Crystals of space group C2/m: calculated effective hole mass and minimum direct gap

Calculations were carried out with VASP at the r2SCAN+D3(BJ) level for 13 crystals of space group C2/m. The effective hole mass and minimum direct gap obtained are listed below.

| crystal | hole mass (mₑ) | minimum direct gap (eV) |
|---|---|---|
| ZrHf2Te2S4 | 0.3 | 1.06 |
| ZrHf3Se8 | 0.5 | 0.93 |
| PtSn2Se2S4 | 0.5 | 1.35 |
| GeP | 0.3 | 0.89 |
| ZrHf4S10 | 0.8 | 1.31 |
| Sn2O3 | 1.0 | 2.21 |
| InSbS | 0.6 | 1.59 |
| ZrSn3S8 | 0.7 | 1.35 |
| ZrHf2Se6 | 0.5 | 0.79 |
| Hf4TiSe10 | 0.2 | 0.34 |
| Zr2Hf3S10 | 0.8 | 1.34 |
| BiSbSe3 | 0.6 | 0.74 |
| W2Se3S | 0.8 | 1.53 |

Where the effective hole mass is larger, the minimum direct gap is mostly larger too. Not every pair fits. For BiSbSe3 the effective hole mass is 0.6 mₑ and the minimum direct gap is 0.74 eV. For ZrHf2Te2S4 they are 0.3 mₑ and 1.06 eV. The minimum direct gap of BiSbSe3 is smaller, although its effective hole mass is larger. Of all entries, Sn2O3 has the largest minimum direct gap and Hf4TiSe10 the smallest, with 2.21 eV and 0.34 eV respectively.